The minimum direct gaps of 8 crystals of three elements were calculated with VASP at the rSCAN level and are collected in the table. The crystal structures had been relaxed beforehand with r2SCAN. Note on the columns: the mean atomic mass is taken from the formula, not calculated.

```
crystal          minimum direct gap (eV)  mean atomic mass (u)
Ca2Nb2O7 (C2/m)                     4.62                 34.36
Al4CO4 (Cmc2_1)                     4.47                 20.44
Mg2Nb2O7 (C2/m)                     3.99                 31.49
Hf3Si3N8 (C2)                       2.25                 52.27
Li7TaAs4 (C2/c)                     2.05                 44.10
Li2GeSe3 (Imm2)                     0.98                 53.90
ZrSnS4 (Imma)                       0.68                 56.36
ZnCdO2 (Pmn2_1)                     0.52                 52.45
```

Crystals with a higher mean atomic mass tend to have a smaller minimum direct gap. Compare Ca2Nb2O7 and Al4CO4: 34.36 u against 20.44 u for the mean atomic mass, but 4.62 eV against 4.47 eV for the minimum direct gap, so the minimum direct gap of Ca2Nb2O7 is larger despite its higher mean atomic mass. Of the crystals listed, 4 contain oxygen. Their mean minimum direct gap is 3.40 eV, compared with 1.49 eV for the rest.